For 7 films with (11-20) faces, we compute the surface energy, ionisation energy and electron affinity with PBE, using CP2K, and collect the results in the table below.

```
crystal          crystal structure   film  surface energy (J/m²)  ionisation energy (eV)  electron affinity (eV)
Al3Sb2As(11-20)               P3m1  6.4 Å                   0.59                    5.14                   5.003
Al2SbAs(11-20)                 R3m  6.3 Å                   0.61                    5.12                   5.019
InAlSb2(11-20)                 R3m  4.5 Å                   0.34                    4.98                   3.758
Al2CO(11-20)                   R3m  9.7 Å                   1.35                    4.65                   4.516
LiNbS2(11-20)             P6_3/mmc  6.7 Å                   1.49                    4.19                   4.056
TiSiC2(11-20)                  R3m  4.8 Å                   2.09                    4.11                   4.029
SrCuP(11-20)              P6_3/mmc  8.3 Å                   0.86                    3.32                   2.692
```

At 5.14 eV, the ionisation energy of Al3Sb2As(11-20) is the highest ionisation energy in the table. The lowest ionisation energy belongs to SrCuP(11-20), with 3.32 eV. Crystals with a larger electron affinity tend to have a higher ionisation energy as well. LiNbS2(11-20) does not follow this trend. Its electron affinity is larger than that of InAlSb2(11-20) (4.056 eV against 3.758 eV), but its ionisation energy is lower (4.19 eV against 4.98 eV). Taking the 4 crystals that contain aluminium as one group, we obtain a mean ionisation energy of 4.97 eV. The other crystals give 3.87 eV.